Copper-doped crystals: calculated maximum atomic spin moment and maximum gap near the Fermi level

The following table gives calculated values of maximum atomic spin moment and maximum gap near the Fermi level for 9 copper-doped crystals. The calculations were carried out in the unnamed plane-wave code at the PBE level.

| crystal | crystal structure | defect | max. spin moment of an atom (μB) | max. gap near the Fermi level (eV) |
|---|---|---|---|---|
| MgBe3O4 | I-42m | Cu-doped, cell of 64 atoms | 0.6 | 4.059 |
| Mg2SiO4 | spinel | Cu-doped, cell of 56 atoms | 0.6 | 3.133 |
| MgZnCdO3 | P3m1 | Cu-doped, cell of 24 atoms | 0.6 | 0.415 |
| V2Mn2O7 | C2/m | Cu-doped, cell of 33 atoms | 3.7 | 0.368 |
| MgZn3O4 | Cm | Cu-doped, cell of 32 atoms | 0.6 | 0.400 |
| Mg4ZnO5 | R-3m | Cu-doped, cell of 40 atoms | 0.6 | 1.724 |
| MgRh2O4 | spinel | Cu-doped, cell of 56 atoms | 0.2 | 0.882 |
| Cs2MnTe2 | C2/c | Cu-doped, cell of 30 atoms | 4.1 | 1.392 |
| Mg2Zn5O7 | R3m | Cu-doped, cell of 42 atoms | 0.6 | 0.354 |

The maximum gap near the Fermi level of Cu-doped MgBe3O4, 4.059 eV, is the largest in the set, whereas that of Cu-doped Mg2Zn5O7, 0.354 eV, is the smallest. Across this table, the maximum atomic spin moment and the maximum gap near the Fermi level show no clear relation to each other.